# Table of formation energy, volume per atom, maximum atomic spin moment and band gap on the k-point mesh for crystals of space group P6_3/mmc

Calculations with PBE+U in VASP were carried out for 10 crystals of space group P6_3/mmc, and the resulting formation energy, volume per atom, maximum atomic spin moment and band gap on the k-point mesh are collected below. Zero stands for any gap under 0.1 eV.

```
crystal      formation energy (eV/atom)  volume per atom (Å³)  max. spin moment of an atom (μB)  gap on the k-point mesh (eV)
Eu2OsRe3                           0.33                  19.2                               6.6                           0.0
Ba2EuAl3Ga2                       -0.33                  27.6                               6.8                           0.0
EuNi9As5                          -0.43                  14.7                               6.7                           0.0
CsK2Ni2F9                         -2.44                  16.7                               2.3                           2.2
K3FeNi2F9                         -2.71                  14.4                               3.8                           3.6
Ba3V2NiO9                         -2.71                  13.3                               1.8                           1.9
Cs3ZnFe2F9                        -2.76                  16.8                               3.8                           3.2
Cs2KMn2F9                         -2.88                  18.8                               4.0                           0.1
Cs2RbFe2F9                        -2.90                  19.0                               4.4                           4.0
Cs3MgFe2F9                        -3.00                  16.6                               3.8                           4.2
```

The largest volume per atom in the table is found for Ba2EuAl3Ga2 (27.6 Å³), the smallest for Ba3V2NiO9 (13.3 Å³). The volume per atom and the maximum atomic spin moment tend to rise together, with a larger volume per atom usually accompanied by a larger maximum atomic spin moment. The tendency does not hold for Cs3ZnFe2F9 compared with EuNi9As5. With volume per atom values of 16.8 Å³ and 14.7 Å³, their maximum atomic spin moments are 3.8 μB and 6.7 μB, so the maximum atomic spin moment of Cs3ZnFe2F9 is smaller. Eu2OsRe3 and Cs2RbFe2F9 have nearly the same volume per atom (19.2 Å³ and 19.0 Å³) but clearly different values of the maximum atomic spin moment (6.6 μB and 4.4 μB). A mean volume per atom of 14.8 Å³ is obtained for the 4 crystals that contain nickel, compared with 19.7 Å³ for the rest.

Some of the crystals considered exist only on paper. Calculations of this kind do not settle whether all of them can be made.